### Table of density of states near the Fermi level and work function for films with (11-20) faces

This log entry collects the density of states near the Fermi level and work function of 13 films with (11-20) faces, calculated at the rev-vdW-DF2 level in CP2K. No relaxation was part of these runs. The structures had already been relaxed with PBE.

```
crystal         crystal structure   film  DOS within 0.2 eV of the Fermi level (states/eV per atom)  work function (eV)
Cd3TeS2(11-20)              P-3m1  6.0 Å                                                       0.47                5.01
MoP(11-20)                WC type  8.1 Å                                                       0.97                4.88
TaWMo(11-20)                 P3m1  4.5 Å                                                       1.21                4.85
CoPtO2(11-20)                R-3m  7.1 Å                                                       0.57                4.83
TiTaSi2(11-20)               R-3m  7.2 Å                                                       0.80                4.78
TaW2N3(11-20)               P-6m2  8.7 Å                                                       0.51                4.72
TaSiC2(11-20)                 R3m  4.8 Å                                                       0.29                4.68
Si3SnC2(11-20)               P3m1  7.0 Å                                                       0.18                4.46
Rh(11-20)                     hcp  6.8 Å                                                       1.99                4.46
AlInBi2(11-20)               R-3m  8.5 Å                                                       0.56                4.36
ZrMoN2(11-20)               P-6m2  9.0 Å                                                       0.67                3.95
HfNbC2(11-20)                R-3m  9.7 Å                                                       0.38                3.94
LaY(11-20)                    R3m  3.7 Å                                                       2.59                2.86
```

Knowing the density of states near the Fermi level of a crystal here says little about its work function. At the top of the range sits Cd3TeS2(11-20), with a work function of 5.01 eV. LaY(11-20) is at the bottom with 2.86 eV.